## Gap between filled and empty levels, change in volume per atom and substitution energy of selenium-doped crystals, calculated values

Calculated gap between filled and empty levels, change in volume per atom and substitution energy of 8 selenium-doped crystals are collected in the table. All values were obtained with r2SCAN+rVV10 in the unnamed code.

```
crystal    crystal structure                                                               defect  gap between filled and empty levels (eV)  change in volume (%)  substitution energy (eV)
SrBi2O4                 C2/m                                           Se-doped, cell of 28 atoms                                       2.8                10.511                     2.249
ScVO4               I4_1/amd                                           Se-doped, cell of 36 atoms                                       2.0                 4.090                     5.057
PbTiO3                  P4mm                                           Se-doped, cell of 40 atoms                                       2.4                 3.633                     8.598
LiNbO3                   R3c                                           Se-doped, cell of 40 atoms                                       0.0                 2.545                     7.568
SrTiO3                I4/mcm                                           Se-doped, cell of 40 atoms                                       1.2                 0.896                     9.596
HfPtSn2S8               P3m1                                           Se-doped, cell of 36 atoms                                       1.0                 0.688                     0.309
CdSiP2                 I-42d                                           Se-doped, cell of 40 atoms                                       1.4                 0.215                     2.258
LiCl                    Immm  Se-doped, +1.5% biaxial strain in the (110) plane, cell of 54 atoms                                       0.7                 0.003                     3.652
```

Of the crystals in the table, Se-doped SrBi2O4 has the largest gap between filled and empty levels (2.8 eV) and Se-doped LiNbO3 the smallest gap between filled and empty levels (0.0 eV). Crystals with a larger change in volume per atom tend to have a larger gap between filled and empty levels as well. Compared with Se-doped CdSiP2, Se-doped LiNbO3 has a larger change in volume per atom (2.545 % against 0.215 %) but a smaller gap between filled and empty levels (0.0 eV against 1.4 eV), contrary to the trend.